Elastic constant C11, elastic constant C12 and formation energy of crystals that contain tin

Below are elastic constant C11, elastic constant C12 and formation energy of 9 crystals that contain tin, calculated with PET-MAD-S 1.6 using UPET 0.3.1.

| crystal | C11 (GPa) | C12 (GPa) | formation energy (eV/atom) |
|---|---|---|---|
| CdSnSb2 (I-42d) | 59 | 35 | −0.092 |
| Ag2AuSn (F-43m) | 68 | 89 | 0.032 |
| MgSnTeC (R3m) | 86 | 28 | 0.458 |
| SiGe3Sn (R3m) | 110 | 39 | 0.060 |
| Cu3AuSn4 (P-3m1) | 113 | 77 | −0.023 |
| Si3GeSn2 (I-4m2) | 113 | 31 | 0.139 |
| Si9Sn (I-4m2) | 152 | 33 | 0.060 |
| Mg2SiSnN4 (I-4) | 227 | 98 | −0.911 |
| Rh7Sn (Fm-3m) | 332 | 176 | −0.117 |

Where the elastic constant C12 is higher, the formation energy is mostly lower. Ag2AuSn and CdSnSb2 go against this: Ag2AuSn has the higher elastic constant C12 (89 GPa vs 35 GPa), yet its formation energy is higher (0.032 eV/atom vs −0.092 eV/atom).